The table lists the maximum atomic spin moment and maximum gap near the Fermi level of 10 point defects in crystals that contain silicon, which we calculate with LAK in VASP 6.6.1. Before these calculations, r2SCAN relaxes all crystal structures.

| crystal | crystal structure | defect | max. spin moment of an atom (μB) | max. gap near the Fermi level (eV) |
|---|---|---|---|---|
| Li2SiO3 | Cmc2_1 | Li-on-Si antisite, cell of 48 atoms | 1.019 | 4.518 |
| ZrSiO4 | I4_1/a | Zr vacancy, cell of 23 atoms | 0.886 | 3.070 |
| Si2GeSnO8 | Cmm2 | Si vacancy (site 1 of 2), cell of 23 atoms | 0.600 | 3.478 |
| SiGeO4 | P-42_1m | Si vacancy, cell of 23 atoms | 0.591 | 3.927 |
| MgSiN2 | Pna2_1 | Mg vacancy, cell of 31 atoms | 0.500 | 4.194 |
| Si2GeN4 | Pm | 6.25% C | 0.409 | 1.841 |
| Si3Ge3N8 | C2 | Bi-doped, cell of 28 atoms | 0.206 | 1.265 |
| Si2Ge3SnN8 | Pm | N vacancy (site 1 of 8), cell of 27 atoms | 0.205 | 0.606 |
| Ge2SiN4 | I-42d | Sb-doped, cell of 28 atoms | 0.198 | 1.551 |
| SiS2 | I-42d | Sb-doped, cell of 24 atoms | 0.134 | 1.313 |

We see maximum atomic spin moment and maximum gap near the Fermi level move together in most rows: a crystal with a larger maximum atomic spin moment usually has a larger maximum gap near the Fermi level. The tendency does not hold for the Zr vacancy in ZrSiO4 and the Mg vacancy in MgSiN2. Although the Zr vacancy in ZrSiO4 has the larger maximum atomic spin moment of the two, 0.886 μB against 0.500 μB, its maximum gap near the Fermi level of 3.070 eV is smaller than the 4.194 eV of the Mg vacancy in MgSiN2.